Crystals of space group R3m: bulk modulus and density

Calculations with PBEsol, carried out in the unnamed plane-wave code, provide the bulk modulus and density of the 11 crystals of space group R3m listed in the table below. The mean atomic mass requires no calculation. It is obtained from the formula of each crystal.

```
crystal     bulk modulus (GPa)  mean atomic mass (u)  density (g/cm³)
Sn4Te3Se                  39.5                 117.1              6.4
GaIn3Sb3P                 49.3                 101.3              5.5
ZnTe                      50.1                  96.5              5.7
ZnHgTeSe                  50.9                 118.1              6.9
In2SbP                    51.5                  95.6              5.3
Al2BiP                    57.8                  73.5              4.8
Al2SbP                    65.7                  51.7              3.5
Al2GaIn2P5                77.1                  50.8              3.8
GaInAsN                   91.1                  68.4              6.0
AlGaPN                   116.0                  35.4              3.9
TiTaC                    198.4                  80.3             10.1
```

Among these crystals, the bulk modulus is highest for TiTaC (198.4 GPa) and lowest for Sn4Te3Se (39.5 GPa). As a general tendency, rather than a rule, the crystals with a higher mean atomic mass are those with a lower bulk modulus. Compared with Al2SbP, TiTaC has the higher mean atomic mass (80.3 u against 51.7 u) and nevertheless the higher bulk modulus (198.4 GPa against 65.7 GPa), contrary to the tendency.